Mean nearest-neighbour distance and layer spacing of sheets that contain tellurium

The table gives calculated values for 17 sheets that contain tellurium. It shows the mean nearest-neighbour distance and layer spacing. We used rev-vdW-DF2 in CP2K for all of them.

```
crystal                            form  mean nearest-neighbour distance (Å)  layer spacing (Å)
HfPt3Te4Se4                    2 layers                               2.6298              5.816
SnTeS                          4 layers                               2.7881              6.040
HfTeS                          2 layers                               2.6641              6.356
NbWTe2S2                       2 layers                               2.5477              6.456
ReTeS                          2 layers                               2.5181              6.667
WTeSe                          3 layers                               2.6291              6.734
PtTe                           4 layers                               2.6555              6.859
Hf3TiTe8                       2 layers                               2.8521              6.941
MoTe2                          3 layers                               2.7544              7.133
WMoTe4                         2 layers                               2.7544              7.144
WTe2         parallel, Te over a hollow                               2.7572              7.191
GaInTeSe     parallel, Se over a hollow                               2.6637              8.359
In2TeSe                        3 layers                               2.7831              8.672
Bi2TeSe2                       2 layers                               2.9933              9.804
ScSbTeSe2                      2 layers                               2.8271              9.898
AlCuSb4Te8                     2 layers                               2.9218             13.521
GeBiSbTe4                      2 layers                               3.0585             13.912
```

Crystals with a larger layer spacing mostly have a larger mean nearest-neighbour distance as well. This is a trend, not a strict rule. An exception is GaInTeSe. Its layer spacing is larger than that of SnTeS, at 8.359 Å against 6.040 Å. Its mean nearest-neighbour distance is smaller, though, at 2.6637 Å against 2.7881 Å. In the table, the mean nearest-neighbour distance ranges from 2.5181 Å for ReTeS to 3.0585 Å for GeBiSbTe4. So GeBiSbTe4 has the largest mean nearest-neighbour distance and ReTeS the smallest mean nearest-neighbour distance.